r2SCAN+rVV10 calculations with the unnamed plane-wave code were performed for 7 point defects in crystals that contain manganese, and the resulting maximum atomic spin moment and gap between filled and empty levels are given in the table. The crystal structures had been relaxed beforehand with PBE.

```json
[
  {"crystal": "Ba2MnO3", "crystal structure": "C2/c", "defect": "Ga-doped, cell of 24 atoms", "max. spin moment of an atom (μB)": 3.8, "gap between filled and empty levels (eV)": 0.398},
  {"crystal": "MnSe", "crystal structure": "R-3m", "defect": "Se vacancy, cell of 27 atoms", "max. spin moment of an atom (μB)": 4.4, "gap between filled and empty levels (eV)": 1.120},
  {"crystal": "Li2MgMn3O8", "crystal structure": "R-3m", "defect": "Mn-on-Li antisite, cell of 28 atoms", "max. spin moment of an atom (μB)": 3.8, "gap between filled and empty levels (eV)": 0.000},
  {"crystal": "Mn5O8", "crystal structure": "C2/m", "defect": "W-doped, cell of 26 atoms", "max. spin moment of an atom (μB)": 3.8, "gap between filled and empty levels (eV)": 0.115},
  {"crystal": "Mn2TeSe", "crystal structure": "Cm", "defect": "Se vacancy, cell of 31 atoms", "max. spin moment of an atom (μB)": 4.4, "gap between filled and empty levels (eV)": 0.901},
  {"crystal": "MnS", "crystal structure": "Cmc2_1", "defect": "Se-doped, cell of 32 atoms", "max. spin moment of an atom (μB)": 4.1, "gap between filled and empty levels (eV)": 2.306},
  {"crystal": "Ti2MnNiO6", "crystal structure": "R3", "defect": "Mn vacancy, cell of 39 atoms", "max. spin moment of an atom (μB)": 3.8, "gap between filled and empty levels (eV)": 0.100}
]
```

Crystals with a larger gap between filled and empty levels tend to show a larger maximum atomic spin moment as well. An exception is provided by Se-doped MnS and the Se vacancy in Mn2TeSe: Se-doped MnS has the larger gap between filled and empty levels (2.306 eV against 0.901 eV), yet its maximum atomic spin moment is smaller (4.1 μB against 4.4 μB). Averaged over the 4 crystals that contain oxygen, the gap between filled and empty levels amounts to 0.153 eV. The average over the rest of the table is 1.442 eV. With 2.306 eV, the gap between filled and empty levels of Se-doped MnS is the largest in the set. The smallest gap between filled and empty levels, 0.000 eV, is calculated for the Mn-on-Li antisite in Li2MgMn3O8.